Here we have 8 crystals that contain nickel. For each one the table gives the elastic constant C44 and Drude plasma energy. These are calculated values, from PBEsol runs in VASP.

```
crystal             C44 (GPa)  Drude plasma energy (eV)
CdNi3N (Pm-3m)             69                       3.4
Al3NiPt (P3m1)             88                       5.4
NiCu2Pt (I4/mmm)           93                       5.9
TiAlNi2 (Heusler)         105                       4.2
Al3CoNiRu (P4mm)          126                       4.1
NbNi3 (I4/mmm)            127                       4.2
Ni3Pt (Cu3Au type)        142                       6.6
Ni3Si (Cu3Au type)        148                       1.8
```

Now compare Drude plasma energy and elastic constant C44. In this table there is no clear relation between them. Now group the crystals. Take the 3 that contain platinum. Their Drude plasma energy averages 6.0 eV. For the rest, the average is 3.5 eV. For Ni3Pt the Drude plasma energy is 6.6 eV. No crystal in the table goes above that. For Ni3Si it is 1.8 eV, and none goes below.